Results for crystals of space group R3c: effective electron mass and lattice parameter a

Below are 8 crystals of space group R3c with their effective electron mass and lattice parameter a. All values were calculated with r2SCAN using GPAW.

\begin{tabular}{lrr}
\hline
crystal & electron mass (mₑ) & a (Å) \\
\hline
MnGeO3 & 0.2 & 5.152 \\
ScInO3 & 0.4 & 5.413 \\
HfZnO3 & 0.4 & 5.287 \\
ScAlO3 & 3.3 & 5.075 \\
TiRuO3 & 1.4 & 4.870 \\
AlBiO3 & 0.4 & 5.387 \\
ZnGeO3 & 0.2 & 5.019 \\
AlInO3 & 0.3 & 5.148 \\
\hline
\end{tabular}

Sorting by effective electron mass doesn't bring the lattice parameter a into any clear order here.